Data for films that contain oxygen: band gap and electron affinity

This table contains calculated band gap and electron affinity for 9 films that contain oxygen. Method: rVV10. Code: VASP. Before the calculations reported here, each structure was relaxed using PBEsol.

| crystal | crystal structure | film | band gap (eV) | electron affinity (eV) |
|---|---|---|---|---|
| TaPO5(100) | – | 10 Å, O at the surface | 2.5 | 5.1 |
| Ta3P3Se2O13(100) | – | 10 Å, Se at the surface | 0.7 | 4.8 |
| SiO2(110) | rutile | 11.9 Å | 3.9 | 4.2 |
| Ga2O3(0001) | R-3c | 4.5 Å | 2.2 | 4.1 |
| LiTaO3(11-20) | R3c | 7.7 Å | 3.1 | 4.0 |
| Li9AgO5(311) | – | 14 Å, Ag at the surface | 1.0 | 4.0 |
| YNbO4(001) | P2/c | 10.5 Å | 3.6 | 3.7 |
| HfO2(100) | Pca2_1 | 5.2 Å | 4.0 | 3.6 |
| Mg2CdO3(010) | Immm | 6.7 Å | 1.8 | 3.4 |

No trend linking electron affinity to band gap is evident in the data. TaPO5(100) has the largest electron affinity in the table, 5.1 eV. The smallest is that of Mg2CdO3(010), 3.4 eV. Mean electron affinity: 4.6 eV for the 3 crystals that contain tantalum, 3.8 eV for the rest.